### Calculated formation energy and density of states near the Fermi level of crystals that contain cobalt

In this exercise we examine 10 crystals that contain cobalt. The table reports their formation energy and density of states near the Fermi level, each calculated with PBE as implemented in VASP 6.6.1.

```
crystal,structure,formation energy (eV/atom),DOS within 0.2 eV of the Fermi level (states/eV per atom)
CoPt3Si2Ge2,Pm,-0.52,0.3
TiAl2Co2W,Imm2,-0.31,1.3
Co3RuN,C2,0.31,1.3
GdCo5,P6/mmm,-0.07,1.7
CrCoNi2B4,Pm,-0.33,0.5
Co4Ni2Rh,R3m,0.05,1.3
MnCoNi3Pt3,P4mm,-0.12,1.1
CoCuPt2,P-6m2,-0.08,1.0
TiCoPt2Si4,Pm,-0.55,0.4
Mn2GaCoN,P4/mmm,-0.27,0.9
```

- Of the crystals in the table, Co3RuN has the highest formation energy, at 0.31 eV/atom, and TiCoPt2Si4 the lowest, at −0.55 eV/atom.
- On the whole, crystals with a higher formation energy also have a higher density of states near the Fermi level.
- One exception is CoCuPt2. Its formation energy of −0.08 eV/atom exceeds the −0.31 eV/atom of TiAl2Co2W, while its density of states near the Fermi level, at 1.0 states/eV per atom, is lower than that of TiAl2Co2W, at 1.3 states/eV per atom.